Crystals that contain aluminium: transverse speed of sound, density, shear modulus and elastic constant C12

Using UPET with PET-OMat-S, we obtained the transverse speed of sound, density, shear modulus and elastic constant C12 of 12 crystals that contain aluminium, listed in the table below.

| crystal | structure | transverse speed of sound (km/s) | density (g/cm³) | shear modulus (GPa) | C12 (GPa) |
|---|---|---|---|---|---|
| AlB4P4N | R3m | 6.78 | 3.0 | 135.46 | 57.70 |
| TiAlAg2 | P4/mmm | 2.06 | 7.1 | 30.18 | 78.25 |
| Ti3Al2Mo3C4 | P3m1 | 4.42 | 5.9 | 115.13 | 82.05 |
| Al2FeBiO6 | R3 | 3.65 | 6.5 | 86.73 | 132.85 |
| Ta2AlCu | P4/mmm | 2.25 | 11.8 | 60.06 | 91.10 |
| AlIn4P2N3 | R3m | 2.46 | 5.3 | 31.86 | 68.42 |
| Y4AlGa3N8 | P3m1 | 2.98 | 4.9 | 43.73 | 74.48 |
| TaAl12 | Im-3 | 3.07 | 3.7 | 35.07 | 56.47 |
| AlGaNiRu | P4mm | 3.17 | 8.2 | 81.92 | 130.65 |
| ThAl8Ni4 | I4/mmm | 3.67 | 5.9 | 79.16 | 59.93 |
| Al2PdGe2 | P-3m1 | 1.06 | 5.5 | 6.26 | 79.75 |
| NbAl5 | P6_322 | 4.50 | 3.9 | 78.30 | 51.76 |

The table shows a tendency for the elastic constant C12 to rise along with the density. TiAlAg2 and Ti3Al2Mo3C4 go against this tendency. TiAlAg2 has the higher density (7.1 g/cm³ against 5.9 g/cm³), yet its elastic constant C12, 78.25 GPa, is lower than that of Ti3Al2Mo3C4, 82.05 GPa. No crystal in the table exceeds the elastic constant C12 of Al2FeBiO6, and none falls below that of NbAl5.

Calculations of this kind do not show whether all of these crystals can be made. Some exist only on paper.